For 13 titanium vacancies, the defect formation energy and maximum gap near the Fermi level are given in the following table. The values were obtained from calculations with r2SCAN in VASP.

| crystal | crystal structure | defect | defect formation energy (eV) | max. gap near the Fermi level (eV) |
|---|---|---|---|---|
| TiCoSb | half-Heusler | Ti vacancy, cell of 23 atoms | 3.69 | 0.337 |
| TiSiC2 | Cm | Ti vacancy (site 5 of 5), cell of 39 atoms | 5.65 | 0.623 |
| TiO2 | Pbcn | Ti vacancy, cell of 23 atoms | 5.94 | 1.503 |
| HfTiS4 | Pc | Ti vacancy, cell of 23 atoms | 6.79 | 0.799 |
| BaTiAg2S4 | I222 | Ti vacancy, cell of 31 atoms | 7.16 | 0.493 |
| TiP2S6 | Fdd2 | Ti vacancy, cell of 35 atoms | 7.41 | 1.179 |
| HfTiO4 | P2_1/m | Ti vacancy, cell of 23 atoms | 13.36 | 2.729 |
| TiZn2O4 | P4_322 | Ti vacancy, cell of 27 atoms | 14.53 | 1.904 |
| ZrHf2TiO8 | I-4 | Ti vacancy, cell of 47 atoms | 15.43 | 2.171 |
| Y2Ti2O7 | Fd-3m | Ti vacancy, cell of 43 atoms | 16.06 | 1.792 |
| SrTiO3 | cubic perovskite | Ti vacancy, cell of 34 atoms | 16.36 | 2.222 |
| La2Ti2O7 | Fd-3m | Ti vacancy, cell of 43 atoms | 16.65 | 2.056 |
| ZrHfTi2O8 | Cm | Ti vacancy (site 1 of 2), cell of 35 atoms | 16.75 | 1.748 |

Of all crystals in the table, the Ti vacancy in HfTiO4 has the largest maximum gap near the Fermi level, 2.729 eV, while the Ti vacancy in TiCoSb has the smallest maximum gap near the Fermi level, 0.337 eV. When the crystals are compared in pairs, the one with the higher defect formation energy usually also has the larger maximum gap near the Fermi level. The trend does not hold everywhere. Compared with the Ti vacancy in HfTiO4, the Ti vacancy in ZrHfTi2O8 has a higher defect formation energy (16.75 eV against 13.36 eV), but its maximum gap near the Fermi level is smaller (1.748 eV against 2.729 eV). A mean maximum gap near the Fermi level of 2.016 eV is found for the 8 crystals that contain oxygen, and one of 0.686 eV for all the others. All defects considered here are neutral. Their energies refer to atoms exchanged with the pure elements.